This section reports calculated values of the work function, surface energy and density of states near the Fermi level for 11 films with (10-11) faces. All calculations were carried out in the unnamed code at the PBE level.

```
crystal          crystal structure    film  work function (eV)  surface energy (J/m²)  DOS within 0.2 eV of the Fermi level (states/eV per atom)
Os(10-11)                      hcp  12.5 Å                5.24                   3.50                                                        0.9
CuAu4(10-11)                  R-3m   5.0 Å                5.11                   0.86                                                        0.3
Co6MoSi6(10-11)             P6/mmm  11.0 Å                4.95                   2.10                                                        0.8
Pt3Te4(10-11)                 R-3m  10.4 Å                4.82                   0.68                                                        0.5
GeSb2Se4(10-11)               R-3m   3.5 Å                4.77                   0.23                                                        0.4
Ni6MoSi6(10-11)             P6/mmm   3.7 Å                4.71                   1.66                                                        0.6
Ni2Cu3(10-11)                 R-3m   8.7 Å                4.62                   1.88                                                        0.9
Ga3Ge2(10-11)                 R-3m  10.5 Å                4.09                   0.29                                                        0.4
Zr(10-11)                      hcp  14.8 Å                3.85                   1.57                                                        1.3
Ti2O(10-11)              CdI2 type  11.4 Å                3.47                   1.56                                                        0.6
NaHg2(10-11)                P6/mmm  10.7 Å                3.33                   0.24                                                        0.4
```

The density of states near the Fermi level ranges from 0.3 states/eV per atom for CuAu4(10-11) to 1.3 states/eV per atom for Zr(10-11). In general, the density of states near the Fermi level is higher where the surface energy is higher. A counterexample is provided by Co6MoSi6(10-11) and Zr(10-11). The former has the higher surface energy, 2.10 J/m² as opposed to 1.57 J/m², but the lower density of states near the Fermi level, 0.8 states/eV per atom as opposed to 1.3 states/eV per atom. Another case of this kind concerns CuAu4(10-11) and GeSb2Se4(10-11). The surface energy of CuAu4(10-11), at 0.86 J/m², is higher than the 0.23 J/m² found for GeSb2Se4(10-11). Nevertheless, its density of states near the Fermi level is lower, with 0.3 states/eV per atom compared with 0.4 states/eV per atom. A similar surface energy does not imply a similar density of states near the Fermi level. For Zr(10-11) and Ti2O(10-11), the surface energy is 1.57 J/m² and 1.56 J/m², respectively, while the density of states near the Fermi level is 1.3 states/eV per atom and 0.6 states/eV per atom.